Elastic constant C12, Young's modulus and elastic constant C33 for a set of crystals that contain oxygen

The table below lists the elastic constant C12, Young's modulus and elastic constant C33 of 7 crystals that contain oxygen, all calculated with PET-OMat-S in UPET 0.3.1.

| crystal | C12 (GPa) | Young's modulus (GPa) | C33 (GPa) |
|---|---|---|---|
| HfCdSeO2 (P4/mmm) | 76.8 | 128 | 110.39 |
| Sr2MnPtO6 (P4/mmm) | 121.7 | 145 | 141.56 |
| BAsO4 (I-4) | -11.0 | 102 | 108.84 |
| Fe2SnPbO6 (P4/mmm) | 123.4 | 147 | 218.24 |
| Al2CO (R-3m) | 106.6 | 293 | 385.69 |
| AlGaAu2O4 (R-3m) | 86.9 | 169 | 416.86 |
| LaEuV2O8 (I-4m2) | 29.6 | 99 | 250.84 |

There is a general tendency for the elastic constant C12 to be higher where the Young's modulus is higher, with some exceptions. This does not hold for Al2CO and Fe2SnPbO6: the Young's modulus of Al2CO is higher (293 GPa compared with 147 GPa), but its elastic constant C12 is lower, 106.6 GPa against 123.4 GPa. Of all the entries, Fe2SnPbO6 shows the highest elastic constant C12 (123.4 GPa) and BAsO4 the lowest (-11.0 GPa).